# Table of Fermi velocity, formation energy, mean nearest-neighbour distance and density of states near the Fermi level for crystals that contain mercury

Here 8 crystals that contain mercury are compared by their Fermi velocity, formation energy, mean nearest-neighbour distance and density of states near the Fermi level, each value calculated with PBE+D3(BJ) as implemented in CP2K 2026.2.

| crystal | structure | mean Fermi velocity (×10⁵ m/s) | formation energy (eV/atom) | mean nearest-neighbour distance (Å) | DOS within 0.2 eV of the Fermi level (states/eV per atom) |
|---|---|---|---|---|---|
| HgBiO2 | R-3m | 3.24 | -0.602 | 2.3058 | 0.57 |
| Hg2PBr | R-3m | 6.41 | -0.050 | 2.7953 | 0.32 |
| Hg2AsI | P3m1 | 6.43 | -0.075 | 2.8216 | 0.31 |
| Hg2AsBr | P3m1 | 6.51 | -0.099 | 2.7654 | 0.30 |
| Ag2HgSi | F-43m | 7.47 | 0.328 | 2.8622 | 0.47 |
| Ag2HgBi | F-43m | 8.06 | 0.220 | 3.0617 | 0.58 |
| Ag2HgGe | F-43m | 8.59 | 0.198 | 2.9049 | 0.42 |
| Ag2HgSn | F-43m | 10.16 | 0.125 | 3.0001 | 0.40 |

Formation energy and mean nearest-neighbour distance tend to move together here, a higher formation energy mostly coming with a larger mean nearest-neighbour distance. Ag2HgSi runs against this trend. Its formation energy is higher than that of Ag2HgSn (0.328 eV/atom against 0.125 eV/atom), yet its mean nearest-neighbour distance is smaller (2.8622 Å against 3.0001 Å). Going down a group for a single element gives the series Ag2HgSi 0.328 eV/atom, Ag2HgGe 0.198 eV/atom, Ag2HgSn 0.125 eV/atom, along which the formation energy decreases at every step. The formation energy ranges from -0.602 eV/atom for HgBiO2 up to 0.328 eV/atom for Ag2HgSi.